The table below lists the formation energy, elastic constant C33 and elastic constant C11 of 8 crystals of four elements, calculated with PET-OMAD-S in UPET 0.3.1.

```
crystal              formation energy (eV/atom)  C33 (GPa)  C11 (GPa)
AlAg2Pt2As (P4mm)                       -0.2327      196.4        144
Ga6SbAs4P (R3)                          -0.2773      133.9        115
Cs2ScCuBr6 (P4/mmm)                     -1.5494       17.4         58
Li6InAuS4 (R-3)                         -0.8635       65.9         37
Mg2ZrTiS6 (R3)                          -1.4250      113.4        117
AlGa7As6N2 (R3)                         -0.1962      126.7        146
Zn4HgTe2Se3 (R3m)                       -0.4565      101.9         81
TiAl7Rh3W (P312)                        -0.4273      268.5        227
```

As a general tendency, a higher formation energy goes with a higher elastic constant C33 in this table. One exception: AlGa7As6N2 has the higher formation energy (-0.1962 eV/atom against -0.4273 eV/atom for TiAl7Rh3W), yet its elastic constant C33 (126.7 GPa) is lower than that of TiAl7Rh3W (268.5 GPa). Averaged over the 3 crystals that contain arsenic, the formation energy is -0.2354 eV/atom, against -0.9443 eV/atom for the rest.